Listed are 9 crystals that contain lead with their band gaps, as calculated with PBE in Quantum ESPRESSO. Structures had previously been relaxed with r2SCAN. The column for mean atomic mass reflects the formula alone, not the calculations.

<table>
<tr><th>crystal</th><th>mean atomic mass (u)</th><th>band gap (eV)</th></tr>
<tr><td>K2CuPbCl6 (Fm-3m)</td><td>56.16</td><td>0.000</td></tr>
<tr><td>ZrSnPb2O6 (Cm)</td><td>72.03</td><td>2.616</td></tr>
<tr><td>Cs2Pb2Br3Cl3 (Fmmm)</td><td>102.63</td><td>1.744</td></tr>
<tr><td>Ge4SnPb (I-4m2)</td><td>102.74</td><td>0.000</td></tr>
<tr><td>CsPbBr3 (Pnma)</td><td>115.96</td><td>2.877</td></tr>
<tr><td>SiSn2Pb (R3m)</td><td>118.18</td><td>0.000</td></tr>
<tr><td>CdPb3Se4 (C2/m)</td><td>131.24</td><td>0.792</td></tr>
<tr><td>SnPb5Se6 (C2/m)</td><td>135.71</td><td>0.160</td></tr>
<tr><td>Au2Pb (cubic Laves)</td><td>200.38</td><td>0.000</td></tr>
</table>

The mean atomic mass of Cs2Pb2Br3Cl3 (102.63 u) is close to that of Ge4SnPb (102.74 u), while the band gap is 1.744 eV and 0.000 eV respectively. No consistent connection between mean atomic mass and band gap appears in the table.

Whether each of these crystals can be made is not shown by such calculations. Some of them exist only on paper.